### Crystals that contain copper and their calculated net spin moment per atom and density of states near the Fermi level

The net spin moment per atom and density of states near the Fermi level given here for 10 crystals that contain copper were obtained by calculation, with PBE as the method and GPAW 26.7.0 as the code.

| crystal | structure | net moment per atom (μB) | DOS within 0.2 eV of the Fermi level (states/eV per atom) |
|---|---|---|---|
| Fe2CoCu | P2/m | 1.7 | 0.85 |
| Co5Cu2Ag | Pm | 1.1 | 0.99 |
| Co3Cu2 | P-3m1 | 1.0 | 1.30 |
| Fe2Cu2SbAs | P4mm | 0.8 | 0.47 |
| CoCu2Ag | P2/m | 0.4 | 0.85 |
| Ba2CuS3 | P-6 | 0.2 | 0.67 |
| NiCu | P3m1 | 0.2 | 1.02 |
| In2CuSnO6 | P-6m2 | 0.1 | 0.18 |
| Al2CuHgO4 | P-6m2 | 0.0 | 0.23 |
| Rb4CuPBr3 | P-6m2 | 0.0 | 0.23 |

For most pairs of crystals in the table, the one whose density of states near the Fermi level is higher also has the larger net spin moment per atom. One exception is NiCu compared with Fe2CoCu. Although the density of states near the Fermi level of NiCu is higher, at 1.02 states/eV per atom against 0.85 states/eV per atom, its net spin moment per atom of 0.2 μB is smaller than the 1.7 μB of Fe2CoCu. Averaged over the 4 crystals that contain cobalt, the net spin moment per atom is 1.1 μB. For the rest of the table the mean is 0.2 μB.